## Calculated bulk modulus, band gap and formation energy of crystals that contain cadmium

Calculations with LDA in the unnamed plane-wave code were carried out for 10 crystals that contain cadmium, and the resulting bulk modulus, band gap and formation energy are tabulated below.

```
crystal             bulk modulus (GPa)  band gap (eV)  formation energy (eV/atom)
Mg4ZnCdSe6 (P3m1)                 54.2           1.43                      −1.015
Mg3Zn2CdSe6 (P3m1)                57.1           1.21                      −0.910
CdTe (zinc blende)                46.2           0.61                      −0.362
ZnCd3Te3Se (R3m)                  51.0           0.56                      −0.402
Zn2Cd4Te4SeS (C2)                 53.9           0.51                      −0.436
Zn5CdS2O4 (P3m1)                 115.2           0.00                      −1.217
Zn2Cd2TeSe3 (R3m)                 57.4           0.00                      −0.475
Cd6TeSe3S2 (P3m1)                 57.5           0.00                      −0.540
CdAg (P4/mmm)                    112.3           0.00                      −0.083
Al3Cd (P-6m2)                     79.0           0.00                       0.057
```

- Although the bulk modulus is almost equal for Mg3Zn2CdSe6 (57.1 GPa) and Cd6TeSe3S2 (57.5 GPa), a clear difference in band gap is found, 1.21 eV compared with 0.00 eV.
- If the crystals are compared pairwise, the one with the higher bulk modulus mostly has the smaller band gap.
- Exceptions do occur. For Mg4ZnCdSe6, a bulk modulus of 54.2 GPa is found together with a band gap of 1.43 eV, and for CdTe, a bulk modulus of 46.2 GPa together with a band gap of 0.61 eV. Thus Mg4ZnCdSe6 has the higher bulk modulus, but its band gap is larger.